The table below lists the formation energy and volume per atom of 8 crystals of space group Cm, all calculated with r2SCAN in VASP.

```
crystal      formation energy (eV/atom)  volume per atom (Å³)
Cd5SnSeS5                       -0.6810                 26.32
Zr2HfTi3N6                      -1.9448                 10.76
Al4As3P                         -0.6501                 22.25
Zn4CdSeS4                       -0.9086                 21.24
In6Sb2As2PN                     -0.1671                 27.40
In4TeSe2S                       -0.5072                 29.13
Zr2HfMoN4                       -1.3195                 11.76
Sn4Pb2Se5S                      -0.4953                 28.05
```

- The volume per atom ranges from 10.76 Å³ for Zr2HfTi3N6 to 29.13 Å³ for In4TeSe2S.
- In most cases, the crystal with the higher formation energy also has the larger volume per atom.
- In6Sb2As2PN and In4TeSe2S go against this. The formation energy is higher for In6Sb2As2PN (-0.1671 eV/atom) than for In4TeSe2S (-0.5072 eV/atom), whereas the volume per atom of In6Sb2As2PN, 27.40 Å³, is smaller than that of In4TeSe2S, 29.13 Å³.